# Maximum atomic spin moment, density of states near the Fermi level and defect formation energy of point defects in crystals that contain nickel

For 14 point defects in crystals that contain nickel, we calculated the maximum atomic spin moment, density of states near the Fermi level and defect formation energy with PBE, using VASP 6.6.1, and collect the results here.

```
crystal	crystal structure	defect	max. spin moment of an atom (μB)	DOS within 0.4 eV of the Fermi level (states/eV per atom)	defect formation energy (eV)
CoNiSi	half-Heusler	Ni vacancy, cell of 23 atoms	0.858	1.07	-1.1
Ni3Pd	Cu3Au type	O interstitial, cell of 33 atoms	0.724	1.52	-0.3
FeCoNi	P3m1	Co-on-Fe antisite, cell of 27 atoms	2.540	1.20	-0.1
Fe4CoNi3	Cmmm	Ni-on-Fe antisite, cell of 32 atoms	2.676	0.91	-0.1
CoNiPt	P3m1	Co-on-Ni antisite, cell of 27 atoms	1.892	1.19	0.0
Fe5CoNi2Pd2	P2/m	Ni-on-Pd antisite, cell of 30 atoms	2.847	0.87	0.0
Fe2CoNi5	Pmmm	Fe-on-Co antisite, cell of 32 atoms	2.839	0.81	0.1
Ni2PdPt	Pmmm	Pd-on-Pt antisite, cell of 32 atoms	0.776	1.49	0.3
MnInNi2	Heusler	Ni-on-Mn antisite, cell of 32 atoms	3.609	0.73	0.3
Fe6Co5Ni	Pmmm	Co vacancy (site 1 of 3), cell of 23 atoms	2.812	0.82	1.5
Fe2Ni3	R-3m	Ni vacancy (next to 12 Ni), cell of 34 atoms	2.536	1.22	1.5
V6Ni16Si7	Fm-3m	Si vacancy (site 2 of 2), cell of 28 atoms	0.762	0.95	2.5
ZnFeNiO4	Imma	O vacancy (next to 1 Fe, 2 Ni and 1 Zn), cell of 27 atoms	1.680	0.50	3.0
Ni	fcc	Ni interstitial, cell of 28 atoms	0.675	1.51	5.4
```

In this table, defect formation energy and density of states near the Fermi level show no clear relation. The defects are neutral, and their energies are for atoms exchanged with the pure elements.